The values in the table are not measured but calculated: maximum atomic spin moments for 7 crystals of three elements, obtained with AM05 in Elk. The structures were not relaxed with the same method: that step was done earlier with PBE. Unlike the other columns, the mean atomic mass comes straight from the formula and not from the calculations.

<table>
<tr><th>crystal</th><th>max. spin moment of an atom (μB)</th><th>mean atomic mass (u)</th></tr>
<tr><td>VCo2Sn (Heusler)</td><td>1.0</td><td>71.9</td></tr>
<tr><td>Mn2BiCl (P-6m2)</td><td>4.1</td><td>88.6</td></tr>
<tr><td>AlFe2W (Heusler)</td><td>0.5</td><td>80.6</td></tr>
<tr><td>MnHgS2 (P3m1)</td><td>4.3</td><td>79.9</td></tr>
<tr><td>CaEuAl8 (Cmmm)</td><td>6.7</td><td>40.8</td></tr>
<tr><td>MnAlFe2 (Heusler)</td><td>2.3</td><td>48.4</td></tr>
<tr><td>AlFe2Mo (Heusler)</td><td>0.4</td><td>58.7</td></tr>
</table>

The maximum atomic spin moment ranges from 0.4 μB for AlFe2Mo up to 6.7 μB for CaEuAl8. Knowing the mean atomic mass of a crystal here tells us little about its maximum atomic spin moment. Of the crystals in the table, 3 contain iron. Their mean maximum atomic spin moment is 1.1 μB, compared with 4.0 μB for all the others.